# Volume per atom and density across crystals that contain silicon

Computed with LDA (Quantum ESPRESSO): volume per atom and density for 8 crystals that contain silicon. The mean atomic mass needs no calculation, just the formula.

```
crystal,volume per atom (Å³),density (g/cm³),mean atomic mass (u)
Ta2Si (I4/mcm),15.5,13.94,130.0
W2MoSi6 (C222),13.1,8.93,70.2
LiInSi (half-Heusler),19.2,4.33,49.9
CoNiSi4 (P4/mmm),12.4,5.15,38.3
CrSi2 (P6_222),11.4,5.27,36.1
Ge2SiN4 (Pm),11.5,4.74,32.8
Y2Si2O7 (C2/m),12.6,4.14,31.5
SiGeO4 (I4_1md),8.4,5.41,27.5
```

Crystals with a higher mean atomic mass mostly have a larger volume per atom too. CrSi2 breaks the pattern relative to Y2Si2O7, with a higher mean atomic mass (36.1 u vs 31.5 u) but a smaller volume per atom (11.4 Å³ vs 12.6 Å³). The largest volume per atom belongs to LiInSi (19.2 Å³) and the smallest to SiGeO4 (8.4 Å³).